Calculated values of density, bulk modulus and volume per atom for crystals that contain indium

For 9 crystals that contain indium, the density, bulk modulus and volume per atom were calculated with vdW-DF-C09, using SIESTA 5.4.2. The results are collected in the following table.

```
crystal            density (g/cm³)  bulk modulus (GPa)  volume per atom (Å³)
Ba3Al2In2 (Immm)              4.67                  30                  35.3
In2Te5 (I4/m)                 6.13                  26                  33.6
GaInTe5 (I-4)                 6.07                  27                  32.2
InAs (wurtzite)               5.46                  55                  28.9
InSb (R-3m)                   6.97                  56                  28.2
Ga2InSbAs2 (P3m1)             5.34                  53                  27.3
MgInAg2 (Heusler)             7.91                  80                  18.6
Nb6InCd (Pm-3)                8.95                 168                  18.2
InCu2Ag (F-43m)               9.57                 132                  15.2
```

Among the crystals of the table, InCu2Ag had the highest density, at 9.57 g/cm³, and Ba3Al2In2 the lowest, at 4.67 g/cm³. The volume per atom and the density largely ran against each other: a larger volume per atom usually came with a lower density. This did not hold for In2Te5 and Ga2InSbAs2. The volume per atom of In2Te5 was larger (33.6 Å³ against 27.3 Å³), while its density was higher (6.13 g/cm³ against 5.34 g/cm³). In2Te5 was the denser of the two even though its volume per atom was larger. The reason was the mass of its atoms: their mean mass was 123.9 u, against 87.6 u for Ga2InSbAs2, and density is the mean atomic mass divided by the volume per atom.